For 11 single layers, the energy above the bulk and effective electron mass given here were computed at the PBE+D3(BJ) level using VASP.

| crystal | energy above the bulk (J/m²) | electron mass (mₑ) |
|---|---|---|
| CdCl2 | 0.18 | 0.474 |
| MgZnCl4 | 0.20 | 0.485 |
| In3TeSeS | 0.28 | 0.198 |
| Al2TeSe | 0.29 | 0.445 |
| GaIn5Te2Se4 | 0.31 | 0.172 |
| NiO2 | 0.32 | 1.034 |
| InSbSe3 | 0.39 | 0.142 |
| ZrHf2S6 | 0.40 | 0.436 |
| Zr2Se3S | 0.43 | 0.360 |
| ZnSn5O6 | 0.44 | 1.347 |
| TiPt2Se4S2 | 0.53 | 0.864 |

Within this table, knowing the effective electron mass of a crystal gives little indication of its energy above the bulk. The energy above the bulk is highest for TiPt2Se4S2 and lowest for CdCl2, with values of 0.53 J/m² and 0.18 J/m² respectively.